# Density and volume per atom across crystals of three elements

I ran r2SCAN calculations in GPAW 26.7.0 on 8 crystals of three elements, and the table below collects their density and volume per atom. The column for mean atomic mass is derived from each formula, not computed.

```
crystal,structure,density (g/cm³),mean atomic mass (u),volume per atom (Å³)
NaAgCl2,R-3m,3.863,50.44,21.68
Si3Ge3N8,P-6,4.313,29.59,11.39
AlGa2Sb3,I-4m2,5.077,88.62,28.98
GeSnC4,P3m1,5.826,39.90,11.37
BaPbO3,I4/mcm,8.267,78.51,15.77
VPtSi,half-Heusler,9.317,91.37,16.28
TaWO4,Cmmm,10.447,71.46,11.36
MgGaAu2,P6_3/mmc,11.116,121.99,18.22
```

For density, the range runs from 3.863 g/cm³ for NaAgCl2 up to 11.116 g/cm³ for MgGaAu2. As a rule, the density is higher where the mean atomic mass is higher, with some exceptions. AlGa2Sb3 and TaWO4 do not fit the tendency. With 88.62 u against 71.46 u, AlGa2Sb3 has the higher mean atomic mass, while its density of 5.077 g/cm³ is lower than the 10.447 g/cm³ of TaWO4. AlGa2Sb3 is the less dense crystal despite its heavier atoms. The reason is its volume per atom, 28.98 Å³ compared with 11.36 Å³ for TaWO4, which more than offsets the extra mass.